The values of lattice parameter a and density below were calculated, not measured. They cover 14 crystals of space group Fm-3m that contain oxygen and were obtained with SevenNet-l3i5 in SevenNet. The mean atomic mass comes directly from the formula, not from the calculations. Whether all of these crystals can be made is not shown by the calculations. Some exist only on paper.

| crystal | mean atomic mass (u) | a (Å) | density (g/cm³) |
|---|---|---|---|
| TiSnPb2O6 | 67.70 | 8.105 | 8.45 |
| Ba2InSbO6 | 60.72 | 8.399 | 6.81 |
| Ba2TaInO6 | 66.64 | 8.398 | 7.47 |
| TaFeGe2O6 | 47.80 | 7.874 | 6.50 |
| Ca2ZrFeO6 | 32.32 | 7.986 | 4.22 |
| Sr2ZrTiO6 | 41.03 | 8.136 | 5.06 |
| GaPb2BiO6 | 78.91 | 8.221 | 9.43 |
| BaSrTi2O6 | 41.67 | 7.982 | 5.44 |
| Sr2MnCoO6 | 38.51 | 7.795 | 5.40 |
| Ca2ZrTiO6 | 31.52 | 8.047 | 4.02 |
| Sr2PrSbO6 | 53.39 | 8.603 | 5.57 |
| Mg2ZrTiO6 | 28.37 | 7.969 | 3.72 |
| SrCaTi2O6 | 31.94 | 7.832 | 4.42 |
| Sr2MgReO6 | 48.17 | 7.979 | 6.30 |

On the whole, the mean atomic mass follows the density upward. TaFeGe2O6 and Sr2PrSbO6 go against the tendency. The density is higher for TaFeGe2O6, at 6.50 g/cm³ against 5.57 g/cm³. Its mean atomic mass is still lower, at 47.80 u against 53.39 u.

Sr2PrSbO6 is less dense than TaFeGe2O6, although its atoms are heavier. Its atoms take up more room, with 15.9 Å³ per atom against 12.2 Å³. Density is mean atomic mass over volume per atom, so the larger volume accounts for the difference. Averaged over the 4 crystals that contain zirconium, the density is 4.25 g/cm³. The remaining crystals give 6.58 g/cm³. The density increases steadily along Mg2ZrTiO6 3.72 g/cm³, Ca2ZrTiO6 4.02 g/cm³, Sr2ZrTiO6 5.06 g/cm³. Only one element changes, going down its group. Of all entries, GaPb2BiO6 has the highest density (9.43 g/cm³). Mg2ZrTiO6 has the lowest (3.72 g/cm³).